### Table of point defects in crystals that contain carbon with defect formation energy and density of states near the Fermi level

Below are 16 point defects in crystals that contain carbon. The columns give their defect formation energy and density of states near the Fermi level. These values come from r2SCAN calculations in GPAW.

\begin{tabular}{lrrrr}
\hline
crystal & crystal structure & defect & defect formation energy (eV) & DOS within 0.4 eV of the Fermi level (states/eV per atom) \\
\hline
Zr2CO & P4/mmm & O interstitial, cell of 33 atoms & -2.12 & 0.3 \\
Si2GeSnC2 & P3m1 & Si-on-Sn antisite, cell of 24 atoms & -0.90 & 0.1 \\
TaC & rock salt & C vacancy, cell of 31 atoms & -0.62 & 0.3 \\
TaVC & P3m1 & Ta-on-V antisite, cell of 27 atoms & -0.12 & 0.4 \\
W2MoC3 & P-6m2 & W-on-Mo antisite, cell of 24 atoms & -0.07 & 0.2 \\
Ge3C & R3m & Ge-on-C antisite, cell of 28 atoms & 0.32 & 0.1 \\
NbSiC2 & P6\_3mc & C vacancy (4-fold site), cell of 31 atoms & 0.52 & 0.3 \\
ZrNbC2 & R-3m & Nb-on-Zr antisite, cell of 28 atoms & 0.92 & 0.3 \\
Si3Ge2C & Imm2 & C interstitial, cell of 31 atoms & 1.78 & 0.1 \\
Hf2Mo2C3 & R3m & C vacancy (site 1 of 3), cell of 27 atoms & 1.99 & 0.4 \\
YB2C2 & P4/mbm & B vacancy, cell of 39 atoms & 2.67 & 0.1 \\
MoSi2C3 & P3m1 & Mo vacancy (site 1 of 2), cell of 47 atoms & 2.75 & 0.2 \\
Ta2NbC3 & P-6m2 & Nb vacancy, cell of 35 atoms & 4.17 & 0.3 \\
Zr2TaC & P6\_3/mmc & Zr vacancy, cell of 31 atoms & 4.59 & 0.7 \\
ZrTiCN & R3m & Ti vacancy, cell of 27 atoms & 5.75 & 0.2 \\
Hf2TiC2N & I4mm & Hf vacancy (next to 5 C and 1 N), cell of 29 atoms & 7.43 & 0.2 \\
\hline
\end{tabular}

The highest defect formation energy belongs to the Hf vacancy in Hf2TiC2N, with 7.43 eV. The lowest belongs to the O interstitial in Zr2CO, with -2.12 eV. The defect formation energy and the density of states near the Fermi level seem unrelated in this set.

The defects are neutral. Their energies are for atoms exchanged with the pure elements.